**Formation energy and lattice parameter a of crystals of space group Pmmm**

Here are 16 crystals of space group Pmmm with their formation energy and lattice parameter a. The values were calculated with RPBE, using SIESTA 5.4.2.

```
crystal    formation energy (eV/atom)  a (Å)
ZrWO4F2                         -2.65   3.92
ZrMoO4F2                        -2.57   3.92
HfMoO4F2                        -2.55   3.92
HfSi2SnO8                       -2.05   3.00
TiSi2SnO8                       -2.03   2.93
MoSnO4F2                        -1.70   3.88
Si2GeSnO8                       -1.62   2.92
TiTaPtRu                        -0.57   3.72
ZrTiSi2                         -0.49   3.81
ZrHfSi2                         -0.49   3.80
ZrNbSi2                         -0.41   3.76
ZrTaSi2                         -0.34   3.77
AlInBi2                          0.16   3.44
Cd3SeC                           0.44   3.88
Cd3CS                            0.44   3.89
Cd3TeC                           0.50   3.82
```

The formation energy does not follow the lattice parameter a in any obvious way in this set.